### Computed values for chromium-doped crystals: distance to the site's neighbours and change in volume per atom

The table below gives the distance to the site's neighbours and change in volume per atom of 10 chromium-doped crystals, calculated with r2SCAN in the unnamed plane-wave code.

```
crystal     crystal structure                      defect  mean distance to neighbours (Å)  change in volume (%)
SiC                    P6_3mc  Cr-doped, cell of 48 atoms                            1.948                  0.60
SnO2                 P4_2/mnm  Cr-doped, cell of 24 atoms                            1.949                 -2.69
Pt2Bi2O7                Fd-3m  Cr-doped, cell of 44 atoms                            1.987                 -1.01
HfNb3Mo2N6               P3m1  Cr-doped, cell of 48 atoms                            2.235                 -0.03
V15Ru                   Pm-3m  Cr-doped, cell of 32 atoms                            2.537                 -0.52
RuMo                  WC type  Cr-doped, cell of 36 atoms                            2.692                 -0.73
W3Mo2                  I4/mmm  Cr-doped, cell of 25 atoms                            2.702                 -0.93
TiNb2Mo3               P4/mmm  Cr-doped, cell of 24 atoms                            2.708                 -1.57
MnPd                CsCl type  Cr-doped, cell of 32 atoms                            2.711                  0.03
Nb4Al3                 P6/mmm  Cr-doped, cell of 28 atoms                            3.050                 -0.47
```

Within this set of crystals, the change in volume per atom cannot be read off from the distance to the site's neighbours. Of the crystals listed, Cr-doped SiC has the largest change in volume per atom (0.60 %) and Cr-doped SnO2 the smallest change in volume per atom (-2.69 %).